For 8 crystals of space group Pmm2, the shear modulus, lattice parameter a and Poisson's ratio were determined by calculation. The method was PET-MAD-S 1.6+D3(BJ) and the code was UPET. Unlike the other columns, the mean atomic mass is determined by the formula and not by calculation.

| crystal | shear modulus (GPa) | a (Å) | mean atomic mass (u) | Poisson's ratio |
|---|---|---|---|---|
| AlGaIn2Sb4 | 23.0 | 4.4545 | 101.67 | 0.29 |
| Al2Se2BrCl | 26.1 | 3.5363 | 54.54 | 0.18 |
| AlGaIn2As4 | 31.8 | 4.1292 | 78.25 | 0.28 |
| Al3InSbAsP2 | 34.7 | 4.0673 | 56.80 | 0.28 |
| AlGaIn2P4 | 38.2 | 3.9862 | 56.28 | 0.28 |
| Be3HgSe2S2 | 39.4 | 3.6330 | 56.21 | 0.28 |
| TaReMo2S8 | 41.6 | 3.1896 | 67.96 | 0.21 |
| WMo3S8 | 45.4 | 3.1749 | 60.68 | 0.21 |

On the whole, the data show an inverse tendency, with a lower shear modulus mostly found alongside a larger lattice parameter a. Al3InSbAsP2 and Al2Se2BrCl run counter to this tendency. The lattice parameter a of Al3InSbAsP2 (4.0673 Å) exceeds that of Al2Se2BrCl (3.5363 Å), whereas the shear modulus of Al3InSbAsP2 (34.7 GPa) is higher than that of Al2Se2BrCl (26.1 GPa). For AlGaIn2P4 38.2 GPa, AlGaIn2As4 31.8 GPa, AlGaIn2Sb4 23.0 GPa, where one element moves down its group while the rest of the composition is unchanged, each step lowers the shear modulus. The mean shear modulus is 42.1 GPa for the 3 crystals that contain sulfur and 30.8 GPa for all others.